### Point defects in crystals that contain nitrogen: maximum atomic spin moment and gap between filled and empty levels from calculation

Listed here are 11 point defects in crystals that contain nitrogen together with their maximum atomic spin moment and gap between filled and empty levels, which were obtained from mBJ calculations in VASP. The geometries used here come from an earlier relaxation with PBEsol.

```
crystal	crystal structure	defect	max. spin moment of an atom (μB)	gap between filled and empty levels (eV)
ScAlN2	Cm	Fe-doped, +1.5% biaxial strain in the (10-10) plane, cell of 36 atoms	3.8	2.057
ScInN2	R-3m	C-doped, cell of 28 atoms	0.3	0.385
Si2GeN4	P2_1/m	Se-doped, cell of 28 atoms	0.3	0.973
Si4GeSnN8	Pm	Al-doped, cell of 28 atoms	0.5	0.059
ScAlGa2N4	P-42m	25% C	0.4	1.722
Si4SeN4O	Cm	N interstitial, cell of 31 atoms	0.6	3.094
Si5GeN8	I-4	Bi-doped, cell of 28 atoms	0.2	0.521
YAl2InN4	P-42m	25% C	0.4	1.696
Si3N4	I-43d	16.7% Al	0.1	0.000
TaNb2N3	R32	Nb vacancy, −1% biaxial strain in the (0001) plane, cell of 23 atoms	0.2	0.000
AlBN2	Pm	Al vacancy, cell of 31 atoms	0.3	1.243
```

There is a general tendency for the gap between filled and empty levels to be larger where the maximum atomic spin moment is larger. Compared with the Al vacancy in AlBN2, Al-doped Si4GeSnN8 has a larger maximum atomic spin moment (0.5 μB vs. 0.3 μB) and still a smaller gap between filled and empty levels (0.059 eV vs. 1.243 eV), contrary to the trend. On average, crystals that contain scandium (3 of them) show a maximum atomic spin moment of 1.5 μB, and the others one of 0.3 μB.